For 13 crystals of three elements, the minimum direct gaps were calculated with PBE. The calculations were run in CP2K 2026.2, and the results are collected in the table. The crystal structures had been relaxed with r2SCAN before these calculations. Mean atomic masses are taken from the formulas and are not results of the calculations.

```json
[
  {"crystal": "HfSnO4", "structure": "I4_1/amd", "mean atomic mass (u)": 60.2, "minimum direct gap (eV)": 2.723},
  {"crystal": "Hf3TiO8", "structure": "P-4m2", "mean atomic mass (u)": 59.3, "minimum direct gap (eV)": 2.347},
  {"crystal": "Ba4Nb2O9", "structure": "P-3m1", "mean atomic mass (u)": 58.6, "minimum direct gap (eV)": 3.014},
  {"crystal": "Zr3Hf2O10", "structure": "C2/m", "mean atomic mass (u)": 52.7, "minimum direct gap (eV)": 3.737},
  {"crystal": "LuAlO3", "structure": "P6_3/mmc", "mean atomic mass (u)": 50.0, "minimum direct gap (eV)": 3.936},
  {"crystal": "TaAlO4", "structure": "P-4m2", "mean atomic mass (u)": 45.3, "minimum direct gap (eV)": 3.124},
  {"crystal": "Y2Zr2O7", "structure": "Fd-3m", "mean atomic mass (u)": 42.9, "minimum direct gap (eV)": 2.937},
  {"crystal": "Rb3NbO8", "structure": "I-42m", "mean atomic mass (u)": 39.8, "minimum direct gap (eV)": 3.033},
  {"crystal": "HfTi3O8", "structure": "Immm", "mean atomic mass (u)": 37.5, "minimum direct gap (eV)": 2.105},
  {"crystal": "SnSiO4", "structure": "P2_1", "mean atomic mass (u)": 35.1, "minimum direct gap (eV)": 3.248},
  {"crystal": "Rb2SiF6", "structure": "Fm-3m", "mean atomic mass (u)": 34.8, "minimum direct gap (eV)": 7.493},
  {"crystal": "ZrTiO4", "structure": "Pmmn", "mean atomic mass (u)": 33.8, "minimum direct gap (eV)": 2.219},
  {"crystal": "Sc2AlN3", "structure": "C2/m", "mean atomic mass (u)": 26.5, "minimum direct gap (eV)": 0.563}
]
```

In this table, minimum direct gap and mean atomic mass do not appear to be related in any clear way. Among the listed crystals, the minimum direct gap is largest for Rb2SiF6, at 7.493 eV, and smallest for Sc2AlN3, at 0.563 eV. Ba4Nb2O9 and Rb3NbO8 are almost alike in minimum direct gap (3.014 eV, 3.033 eV) but clearly apart in mean atomic mass (58.6 u, 39.8 u).